For 12 point defects in crystals that contain gallium I ran PBE+D3(BJ) calculations in VASP 6.6.1. The table shows the resulting distance to the site's neighbours and change in volume per atom.

```
crystal      crystal structure                                                                defect  mean distance to neighbours (Å)  change in volume (%)
Ga3InSe2S2                P3m1                                                                25% Sb                             2.75                   2.8
GaIn3TeSe3                P3m1                                                              16.7% Ge                             2.69                   0.4
GaIn3S4                   P3m1                                            Sn-doped, cell of 32 atoms                             2.67                   0.8
Ga4SeS3                   P3m1  Br-doped, −2.4% biaxial strain in the (0001) plane, cell of 32 atoms                             2.66                  -0.2
Ga2In2Se3S                P3m1                                            Cl-doped, cell of 32 atoms                             2.64                   1.5
GaIn3Se2S2                P3m1    Cd-doped, −3% biaxial strain in the (0001) plane, cell of 32 atoms                             2.58                  -2.0
Ga2Hg2TeSe3               P3m1                                                                25% Cd                             2.56                  -0.2
GaSe                     P-6m2                                            Ge-doped, cell of 32 atoms                             2.54                   0.8
Ga2In2TeSe3               P3m1                                                               16.7% P                             2.53                  -3.1
GaInSe2                   P3m1                                                                25% Ge                             2.53                   1.4
GaInTeSe                  P3m1                                                              8.33% As                             2.45                  -1.5
Ga3P3H2                    R3m                                            Ge-doped, cell of 32 atoms                             1.54                   1.6
```

The distance to the site's neighbours tells you little about the change in volume per atom in this table. I don't see a consistent pattern. The change in volume per atom ranges from -3.1 % for Ga2In2TeSe3 with 16.7% P up to 2.8 % for Ga3InSe2S2 with 25% Sb. The 4 crystals that contain tellurium have a mean change in volume per atom of -1.1 %, the others one of 0.8 %. I find almost equal distance to the site's neighbours values for Ga2Hg2TeSe3 with 25% Cd and Ga2In2TeSe3 with 16.7% P, 2.56 Å and 2.53 Å, but a clear gap in the change in volume per atom, -0.2 % against -3.1 %.